Crystals that contain hydrogen: elastic constant C12, density of states near the Fermi level and band gap

Calculations with PBEsol in VASP provide the elastic constant C12, density of states near the Fermi level and band gap of 14 crystals that contain hydrogen, which are given in the table below.

```
crystal         structure  C12 (GPa)  DOS within 0.2 eV of the Fermi level (states/eV per atom)  band gap (eV)
Ag2H            CdI2 type        117                                                       0.14           0.00
MgAlHC             P4/mmm         56                                                       0.11           0.00
CaCuH3   cubic perovskite         52                                                       0.04           0.00
CoH             rock salt        155                                                       0.62           0.00
SrIn2H2             P-3m1         37                                                       0.06           0.00
NbH2             fluorite        144                                                       0.32           0.00
NiH             rock salt        176                                                       0.39           0.00
Mg2AsH             P4/mmm         45                                                       0.09           0.00
Ga2PbH2             P-3m1         54                                                       0.13           0.00
SrCuH3   cubic perovskite         52                                                       0.05           0.00
LaH3                Fm-3m         82                                                       0.09           0.00
Zn2AsH             P4/mmm         83                                                       0.26           0.00
LaH2             fluorite         54                                                       0.31           0.00
Cd2AsH             P4/mmm         78                                                       0.25           0.00
```

Of the crystals listed, NiH has the highest elastic constant C12, 176 GPa, and SrIn2H2 the lowest, 37 GPa. As the density of states near the Fermi level increases, the elastic constant C12 mostly increases too. An exception is LaH2. Its density of states near the Fermi level of 0.31 states/eV per atom exceeds the 0.09 states/eV per atom of LaH3, but its elastic constant C12, 54 GPa, is lower than that of LaH3, 82 GPa.